Record of surface energy, band gap and electron affinity for films with (010) faces

The table below lists the surface energy, band gap and electron affinity of 18 films with (010) faces, all calculated with r2SCAN in VASP 6.6.1.

| crystal | crystal structure | film | surface energy (J/m²) | band gap (eV) | electron affinity (eV) |
|---|---|---|---|---|---|
| Si2N2O(010) | Cmc2_1 | 8.3 Å | 2.3 | 3.56 | 3.2 |
| AlGa4InN6(010) | Cm | 4.9 Å | 2.0 | 1.58 | 4.3 |
| LaLuO3(010) | P2_1/m | 5.6 Å | 1.3 | 2.77 | 1.1 |
| Sc4AlN5(010) | Immm | 6.7 Å | 1.3 | 0.86 | 2.9 |
| YNbO4(010) | C2/c | 5.5 Å | 1.3 | 4.55 | 2.9 |
| Y2O3(010) | Pccn | 6.1 Å | 1.1 | 3.21 | 2.7 |
| PbO2(010) | Pbcn | 14.8 Å | 1.0 | 0.38 | 7.2 |
| AlIn2P3(010) | Cc | 7.0 Å | 0.7 | 1.88 | 3.7 |
| Al2GaSb3(010) | Imm2 | 6.5 Å | 0.7 | 0.28 | 4.7 |
| GaIn2Sb3(010) | Imm2 | 20.3 Å | 0.5 | 0.45 | 4.2 |
| Ga4Sb3As(010) | Cm | 4.3 Å | 0.5 | 1.30 | 3.8 |
| In3BiS6(010) | P2_1/m | 7.7 Å | 0.4 | 1.64 | 4.7 |
| MgZn2Se3(010) | Imm2 | 12.2 Å | 0.4 | 2.55 | 3.8 |
| Cu2GeSe3(010) | Cc | 17.9 Å | 0.4 | 0.25 | 4.7 |
| ZnCdSeS(010) | Pmc2_1 | 7.0 Å | 0.4 | 2.22 | 3.8 |
| PbSnS2(010) | Amm2 | 8.2 Å | 0.3 | 1.44 | 4.0 |
| AgSbSe(010) | Pnma | 6.4 Å | 0.3 | 0.98 | 4.1 |
| BiSeI(010) | Pnma | 4.2 Å | 0.2 | 2.38 | 4.0 |

YNbO4(010) came out with the largest band gap (4.55 eV), while Cu2GeSe3(010) had the smallest band gap (0.25 eV). In most cases, a crystal with a larger band gap showed a smaller electron affinity. Against this tendency, the electron affinity of BiSeI(010) (4.0 eV) was larger than that of Sc4AlN5(010) (2.9 eV), even though BiSeI(010) had the larger band gap (2.38 eV against 0.86 eV). Averaged over the 5 crystals that contain oxygen, the band gap was 2.89 eV, against 1.37 eV for the rest.